What follows is a table of effective hole mass and density for 15 crystals that contain tungsten, computed with LDA in VASP. I should add that the mean atomic mass was not calculated in the runs. You get it from the formula alone.

| crystal | structure | hole mass (mₑ) | density (g/cm³) | mean atomic mass (u) |
|---|---|---|---|---|
| WMoTe2Se2 | P-6m2 | 0.718 | 8.8 | 115.49 |
| W4Se5S3 | Pm | 0.777 | 9.1 | 102.20 |
| WMoSeS3 | Cm | 0.742 | 7.1 | 75.82 |
| W2Pb3O9 | R-3c | 0.813 | 10.0 | 80.95 |
| V2WO8 | Cmm2 | 1.972 | 5.0 | 37.61 |
| SrCa3Zn2W2O12 | P1 | 0.805 | 6.5 | 44.91 |
| WSnO5 | Pmn2_1 | 2.305 | 6.6 | 54.65 |
| Sr3W2O9 | R-3c | 2.323 | 7.3 | 55.32 |
| V4WMoO16 | C2 | 1.859 | 4.5 | 33.62 |
| WS2 | P6_3/mmc | 0.644 | 8.0 | 82.65 |
| W2Se3S | P3m1 | 0.805 | 9.3 | 106.11 |
| WMoSe2S2 | P-6m2 | 0.784 | 7.6 | 83.64 |
| Ba3W2O9 | R-3c | 3.284 | 7.7 | 65.98 |
| WAs2O7 | P2_1/c | 2.013 | 5.4 | 44.57 |
| WSeS | P6_3mc | 0.728 | 8.9 | 98.29 |

Ba3W2O9 has the largest effective hole mass in the table, at 3.284 mₑ. The smallest effective hole mass belongs to WS2, at 0.644 mₑ. The mean atomic mass and the effective hole mass mostly move in opposite directions here, with a higher mean atomic mass usually meaning a smaller effective hole mass. An example that does not fit is Ba3W2O9, whose mean atomic mass of 65.98 u is higher than the 33.62 u of V4WMoO16, while its effective hole mass, at 3.284 mₑ, is larger than the 1.859 mₑ of V4WMoO16. LDA usually gives volumes slightly smaller than measured ones, and so densities slightly too high. These calculations say nothing about whether every one of these crystals can be synthesised, and some exist only on paper.